For 8 crystals that contain lead, the band gaps were calculated with optB86b-vdW using VASP 6.6.1, and the results are collected in the following table. Structural relaxation had been carried out with PBE+D3(BJ) before the properties were calculated. Unlike the other columns, the mean atomic mass does not come from the calculations. It is fixed by the formula of each crystal.

```
crystal           band gap (eV)  mean atomic mass (u)
SiPbCl6 (P312)              3.3                    56
SiSnPb2Cl12 (C2)            2.4                    62
SnPbCl6 (P312)              2.3                    67
SnPbO2 (P4/nmm)             0.6                    89
PbBi4Te7 (P-3m1)            0.3                   161
Sn3PbO4 (Amm2)              0.2                    78
GePbAs2 (R3m)               0.0                   107
SiPbAs2 (R3m)               0.0                    96
```

- In these crystals, a larger band gap generally goes along with a lower mean atomic mass.
- Comparing PbBi4Te7 with SiPbAs2 shows a departure from the tendency: PbBi4Te7 has the larger band gap (0.3 eV versus 0.0 eV) but the higher mean atomic mass (161 u versus 96 u).
- Averaged over the 3 crystals that contain chlorine, the band gap is 2.7 eV, compared with 0.2 eV for the others.